This table covers 8 crystals of space group Cmmm that contain tungsten. It shows density and volume per atom. These were computed with PET-OMat-S, using UPET. The mean atomic mass does not depend on the method. It follows from the formula.

| crystal | density (g/cm³) | mean atomic mass (u) | volume per atom (Å³) |
|---|---|---|---|
| MnWMoB2 | 11.2 | 71.27 | 10.58 |
| Nb3WO8 | 6.6 | 49.21 | 12.38 |
| IrW | 20.3 | 188.03 | 15.38 |
| VW3 | 16.1 | 150.62 | 15.52 |
| TaW3 | 18.3 | 183.12 | 16.60 |
| NbW3 | 16.1 | 161.11 | 16.62 |
| TaNb3W4 | 14.5 | 149.38 | 17.14 |
| W2TeS6O3 | 4.4 | 61.30 | 23.40 |

W2TeS6O3 has the largest volume per atom, at 23.40 Å³. MnWMoB2 has the smallest, at 10.58 Å³. Sorting by density gives no clear order in volume per atom. The two look unrelated in this set. Density is the mean atomic mass divided by the volume per atom. With mass in u and volume in Å³, multiply by 1.6605 to get g/cm³. Consider VW3 15.52 Å³, NbW3 16.62 Å³, TaW3 16.60 Å³. Here the volume per atom changes direction along the group.